### Crystals of space group I4/mmm compared by density and mean nearest-neighbour distance

Listed below are 13 crystals of space group I4/mmm together with their density and mean nearest-neighbour distance, as calculated in GPAW at the r2SCAN level.

\begin{tabular}{lrr}
\hline
crystal & density (g/cm³) & mean nearest-neighbour distance (Å) \\
\hline
Na3ScCl4F2 & 1.6 & 2.3481 \\
SrAl4 & 2.9 & 2.8019 \\
K2AgF4 & 3.6 & 2.2811 \\
BaC2 & 3.8 & 1.8390 \\
Cr2Al & 5.8 & 2.4465 \\
SrPd2Si2 & 6.4 & 2.6484 \\
TiMn2Ga5 & 7.2 & 2.6159 \\
NiIr2Si6 & 7.7 & 2.4026 \\
GaCu2 & 8.6 & 2.5423 \\
Mn2Ga & 8.6 & 2.4129 \\
Lu2MgO4 & 9.1 & 2.0010 \\
LuNi2Ge2 & 9.4 & 2.4734 \\
Zr2Au & 9.9 & 2.9867 \\
\hline
\end{tabular}

Knowing the density of a crystal here tells us little about its mean nearest-neighbour distance.